### Calculated outward shift of the neighbours and maximum shift of a host atom for silicon vacancies

For 13 silicon vacancies, the outward shift of the neighbours and maximum shift of a host atom were obtained from PBEsol calculations carried out in GPAW 26.7.0, and the results are compiled below.

| crystal | crystal structure | defect | mean outward shift of neighbours (Å) | max. shift of a host atom (Å) |
|---|---|---|---|---|
| Si2GeC | P3m1 | Si vacancy (site 4 of 6), cell of 35 atoms | 0.455 | 0.471 |
| Si5C | P-6m2 | Si vacancy (site 1 of 5), cell of 35 atoms | 0.430 | 0.768 |
| Si5SnC6 | P3m1 | Si vacancy (site 3 of 5), cell of 47 atoms | 0.257 | 0.294 |
| Si3N4 | P31c | Si vacancy (site 2 of 2), cell of 27 atoms | 0.114 | 0.280 |
| Si5GeN8 | Pm | Si vacancy (site 1 of 5), cell of 27 atoms | 0.074 | 0.163 |
| HfSi2 | Cmcm | Si vacancy (next to 6 Hf and 2 Si), cell of 29 atoms | -0.052 | 0.283 |
| Si5C3 | P-43m | Si vacancy (next to 4 Si), cell of 31 atoms | -0.143 | 0.143 |
| Si3Ge4Sn | P3m1 | Si vacancy (site 1 of 3), cell of 31 atoms | -0.143 | 0.549 |
| Si2Ge | Cm | Si vacancy (site 3 of 8), cell of 35 atoms | -0.193 | 0.279 |
| Si11Ge | Cm | Si vacancy (site 11 of 11), cell of 35 atoms | -0.240 | 0.304 |
| Si3Ge | P3m1 | Si vacancy (site 7 of 9), cell of 35 atoms | -0.272 | 0.522 |
| SiSn | zinc blende | Si vacancy, cell of 31 atoms | -0.283 | 0.283 |
| Si5Ge7 | P3m1 | Si vacancy (site 4 of 5), cell of 47 atoms | -0.307 | 0.434 |

Within this table, the maximum shift of a host atom shows no systematic dependence on the outward shift of the neighbours. Among the crystals listed, the Si vacancy in Si2GeC exhibits the largest outward shift of the neighbours, at 0.455 Å, while the Si vacancy in Si5Ge7 exhibits the smallest, at -0.307 Å.